**Calculated band gaps for crystals of four elements**

Listed here are 12 crystals of four elements with their band gaps. These are calculated values, obtained with SCAN in VASP 6.6.1, not measurements. All structures were first relaxed with HSE06. Only then were the listed properties calculated, with a different method. The mean atomic mass needs no calculation of this kind, since it is fixed by the formula of each crystal.

| crystal | structure | band gap (eV) | mean atomic mass (u) |
|---|---|---|---|
| LaYSi2O7 | C2 | 5.3 | 36 |
| La2ScInO6 | R-3 | 4.9 | 53 |
| La2AlInO6 | R-3 | 4.9 | 52 |
| Y2ScAlO6 | C2/m | 4.8 | 35 |
| Ba2YTaO6 | C2/m | 4.1 | 64 |
| Ba2ScTaO6 | Fm-3m | 3.6 | 60 |
| Zr2TiGeO8 | Cmm2 | 2.7 | 36 |
| La2InFeO6 | R-3 | 1.4 | 54 |
| ZnAgAsO4 | I-4 | 1.4 | 45 |
| ZnAgSbO4 | I-4 | 0.7 | 51 |
| La2TiInO6 | R-3 | 0.6 | 54 |
| Ba2AlRuO6 | Fm-3m | 0.0 | 50 |

Of the crystals listed, LaYSi2O7 has the largest band gap, at 5.3 eV, and Ba2AlRuO6 has the smallest band gap, at 0.0 eV. For these crystals the band gap and the mean atomic mass appear unrelated, at least in any way that is clear from the table. A mean band gap of 4.7 eV is found for the 3 crystals that contain yttrium, against 2.2 eV for all other crystals in the table.